We look at the density of states near the Fermi level and distance to the site's neighbours of 9 point defects in crystals that contain aluminium. The numbers are calculated, not measured. The method is PBEsol, and the program is VASP 6.6.1.

```
crystal	crystal structure	defect	DOS within 0.4 eV of the Fermi level (states/eV per atom)	mean distance to neighbours (Å)
Ta3AlC2	P6_3/mmc	16.7% W	0.309	2.175
Zr2HfAlC4	Pmmm	25% Nb	0.287	2.226
Al3Ni5	Cmmm	10% Cu, −2% biaxial strain in the (001) plane	0.475	2.561
AlNi	P3m1	8.33% Fe	0.639	2.593
ScAl2	cubic Laves	Cd-doped, cell of 24 atoms	0.596	2.696
Ti4Nb3Al9	P4/mmm	Mn-doped, cell of 32 atoms	0.620	2.775
Al5Ni	C2/m	20% Ge, +4.5% biaxial strain in the (001) plane	0.427	2.823
Al5Ag	C2/m	Zn-doped, cell of 36 atoms	0.371	2.832
Al2Cu	P-3m1	Sn-doped, cell of 27 atoms	0.263	2.877
```

The distance to the site's neighbours is largest for Sn-doped Al2Cu (2.877 Å). It is smallest for Ta3AlC2 with 16.7% W (2.175 Å). The distance to the site's neighbours does not follow the density of states near the Fermi level in any clear way. Neither rises nor falls with the other.